Surface energy and mean nearest-neighbour distance for films with (10-10) faces

The table below lists the surface energy and mean nearest-neighbour distance of 17 films with (10-10) faces, calculated with MACE-MPA-0 in MACE 0.3.16.

| crystal | crystal structure | film | surface energy (J/m²) | mean nearest-neighbour distance (Å) |
|---|---|---|---|---|
| InSn(10-10) | NiAs type | 4.0 Å | 0.366 | 3.0323 |
| Sn3Te2Se(10-10) | P-3m1 | 11.4 Å | 0.238 | 2.9658 |
| LaInPt(10-10) | P-62m | 13.2 Å | 0.963 | 2.9245 |
| Sc2Al(10-10) | P6_3/mmc | 12.6 Å | 1.412 | 2.8863 |
| YAgSi(10-10) | P-62m | 6.0 Å | 1.430 | 2.7701 |
| MgTe(10-10) | wurtzite | 12.0 Å | 0.285 | 2.7650 |
| Mg3Zn2CdTe6(10-10) | P31m | 13.4 Å | 0.215 | 2.7111 |
| Ir3W(10-10) | P6_3/mmc | 19.0 Å | 2.944 | 2.6967 |
| Tc(10-10) | hcp | 7.1 Å | 2.705 | 2.6522 |
| CoSn(10-10) | P6/mmm | 16.6 Å | 1.238 | 2.5552 |
| Cu5W(10-10) | P6_322 | 3.9 Å | 1.825 | 2.4709 |
| Co2NiSi6(10-10) | P-3m1 | 9.9 Å | 1.644 | 2.2852 |
| HfN(10-10) | NiAs type | 5.4 Å | 1.766 | 2.1822 |
| ZrTa2C3(10-10) | P-3m1 | 11.0 Å | 3.360 | 2.1513 |
| Ta5NbN6(10-10) | P-62m | 9.0 Å | 2.376 | 2.0177 |
| Mg2ZnO3(10-10) | P-3m1 | 5.2 Å | 2.079 | 1.9648 |
| AlN(10-10) | wurtzite | 5.4 Å | 1.909 | 1.8115 |

The mean nearest-neighbour distance ranges from 1.8115 Å for AlN(10-10) to 3.0323 Å for InSn(10-10). There is a general tendency for the surface energy to be lower in crystals whose mean nearest-neighbour distance is larger, with some departures. An exception is Ir3W(10-10): its mean nearest-neighbour distance (2.6967 Å) is larger than that of HfN(10-10) (2.1822 Å), yet its surface energy (2.944 J/m²) is higher than that of HfN(10-10) (1.766 J/m²). HfN(10-10) and ZrTa2C3(10-10) are practically equal in mean nearest-neighbour distance (2.1822 Å, 2.1513 Å) yet differ clearly in surface energy (1.766 J/m², 3.360 J/m²).